For 10 crystals that contain niobium, the volume per atom, density, density of states near the Fermi level and Fermi velocity were calculated with PBEsol in GPAW. The results follow.

| crystal | volume per atom (Å³) | density (g/cm³) | DOS within 0.2 eV of the Fermi level (states/eV per atom) | mean Fermi velocity (×10⁵ m/s) |
|---|---|---|---|---|
| NbC2 (P6/mmm) | 8.69 | 7.4 | 0.4 | 8.20 |
| TaNbRe2 (C2/m) | 15.86 | 16.9 | 0.6 | 6.50 |
| NbWC (P3m1) | 12.97 | 12.3 | 0.4 | 6.38 |
| TiNbC2 (R-3m) | 10.46 | 6.5 | 0.3 | 6.22 |
| NbRe3 (Cmmm) | 15.22 | 17.8 | 1.0 | 5.31 |
| TaNbC (R3m) | 13.79 | 11.5 | 0.7 | 3.76 |
| NbCrCN (R3m) | 9.71 | 7.3 | 0.4 | 3.41 |
| NbGaNi2 (Heusler) | 12.93 | 9.0 | 0.6 | 3.29 |
| ScNbPt2 (Amm2) | 16.83 | 13.0 | 0.7 | 3.20 |
| Nb2CoCu (Pm) | 14.03 | 9.1 | 1.0 | 2.76 |

The density ranges from 6.5 g/cm³ for TiNbC2 to 17.8 g/cm³ for NbRe3. Where the density is higher, the volume per atom is mostly larger too. NbC2 and TiNbC2 depart from this. NbC2 has the higher density (7.4 g/cm³ against 6.5 g/cm³), yet its volume per atom is smaller (8.69 Å³ against 10.46 Å³). Dividing the mean atomic mass, in u, by the volume per atom, in Å³, gives the density. A factor of 1.6605 converts the result to g/cm³.